Calculated values, PBE in GPAW: band gap, volume per atom and density for 18 crystals that contain lead, one row per crystal.

| crystal | band gap (eV) | volume per atom (Å³) | density (g/cm³) |
|---|---|---|---|
| CuAuSn4Pb4 (C2) | 0.000 | 27.3 | 9.5 |
| LuTaPb2O6 (R3) | 1.754 | 15.7 | 9.2 |
| SnPb2O4 (I4/mmm) | 2.121 | 15.6 | 9.1 |
| ScPb2BiO6 (Fm-3m) | 1.895 | 14.5 | 8.7 |
| SnPbC2 (P3m1) | 0.000 | 17.6 | 8.3 |
| ScPb2SbO6 (Imm2) | 2.798 | 13.9 | 8.1 |
| BaPbO3 (cubic perovskite) | 0.000 | 16.4 | 8.0 |
| SiPbC2 (P-4m2) | 0.996 | 14.1 | 7.6 |
| CdPbTeS (P4/mmm) | 0.000 | 28.5 | 7.0 |
| SnPbSe2 (R-3m) | 0.000 | 28.8 | 7.0 |
| Li2In3Sn2Pb (Pmmm) | 0.000 | 24.9 | 6.7 |
| Ge3Sn2Pb3 (P3m1) | 0.000 | 34.0 | 6.6 |
| Li2InPb (P4/mmm) | 0.000 | 21.2 | 6.6 |
| YPbPTe (P4/mmm) | 0.000 | 28.8 | 6.6 |
| BaTi2PbO6 (Pmm2) | 2.155 | 14.0 | 6.4 |
| Pb2SeS (P-4m2) | 0.480 | 38.6 | 5.6 |
| CaTi2PbO6 (I4mm) | 2.062 | 13.4 | 5.4 |
| Ca3PbF8 (Cmmm) | 5.072 | 15.0 | 4.4 |

In these crystals the density and the band gap look unrelated. Of all rows, CuAuSn4Pb4 shows the highest density, at 9.5 g/cm³. The lowest density belongs to Ca3PbF8, at 4.4 g/cm³. For ScPb2SbO6 and BaPbO3 the density is almost the same (8.1 g/cm³, 8.0 g/cm³). The band gap is not: 2.798 eV for ScPb2SbO6, 0.000 eV for BaPbO3.

Whether every crystal here can be made is not something these calculations show. Some are only on paper.